We begin with a table of 11 crystals of space group R3 that contain selenium, giving the effective hole mass, effective electron mass and mean nearest-neighbour distance of each as calculated with PBE in the program VASP 6.6.1.

```
crystal      hole mass (mₑ)  electron mass (mₑ)  mean nearest-neighbour distance (Å)
GaIn2BiSe6            0.578                 0.2                               2.6890
Ag6BiSbSe6            0.474                 0.4                               2.6178
Sc2AlGaSe6            0.357                 0.6                               2.6042
Al3GaSe6              0.499                 0.1                               2.5496
Na2TaNbSe6            0.695                 0.5                               2.5326
Li2HfWSe6             0.920                 0.8                               2.5204
NaLiTaNbSe6           0.626                 0.4                               2.5202
NaLiNb2Se6            0.672                 0.5                               2.5124
La2AlGaSe6            0.841                 1.0                               2.4723
MgSeO                 1.102                 0.9                               1.9976
NaH6SeO6F             5.657                 0.9                               1.1916
```

At one end of the range of mean nearest-neighbour distances stands GaIn2BiSe6, with 2.6890 Å. At the other end is NaH6SeO6F, with 1.1916 Å. Crystals with a larger effective hole mass tend, on the whole, to have a smaller mean nearest-neighbour distance. This does not hold for every pair. Although the effective hole mass of GaIn2BiSe6 (0.578 mₑ) is larger than that of Sc2AlGaSe6 (0.357 mₑ), the mean nearest-neighbour distance of GaIn2BiSe6 is larger: 2.6890 Å against 2.6042 Å. A further case runs against the trend. For Na2TaNbSe6 the effective hole mass is 0.695 mₑ and for NaLiTaNbSe6 it is 0.626 mₑ, so Na2TaNbSe6 has the larger effective hole mass. Even so, the mean nearest-neighbour distance of Na2TaNbSe6, 2.5326 Å, is larger than the 2.5202 Å of NaLiTaNbSe6.